Crystals of space group F-43m that contain iridium compared by lattice parameter a, band gap and formation energy

The table below holds calculated values of lattice parameter a, band gap and formation energy for 7 crystals of space group F-43m that contain iridium. All of them come from HSE06 runs in the unnamed plane-wave code.

\begin{tabular}{lrrr}
\hline
crystal & a (Å) & band gap (eV) & formation energy (eV/atom) \\
\hline
TiCu4Ir & 6.71 & 0.0 & -0.13 \\
Fe2IrSn & 6.18 & 0.0 & -0.15 \\
ZrMnIrGe & 6.19 & 1.5 & -0.27 \\
HfMnIrGe & 6.16 & 1.1 & -0.28 \\
TiMnIrGe & 5.96 & 1.2 & -0.41 \\
MnCoIrGe & 5.96 & 0.0 & -0.47 \\
LiCoIrSi & 5.60 & 0.0 & -0.55 \\
\hline
\end{tabular}

TiCu4Ir has the largest lattice parameter a in the table, 6.71 Å, and LiCoIrSi the smallest, 5.60 Å. A larger lattice parameter a tends to go with a higher formation energy. ZrMnIrGe breaks the pattern relative to Fe2IrSn. Its lattice parameter a is larger (6.19 Å against 6.18 Å), and still its formation energy is lower (-0.27 eV/atom against -0.15 eV/atom). TiMnIrGe 5.96 Å, ZrMnIrGe 6.19 Å, HfMnIrGe 6.16 Å: one element moves down its group, yet the lattice parameter a follows no single direction.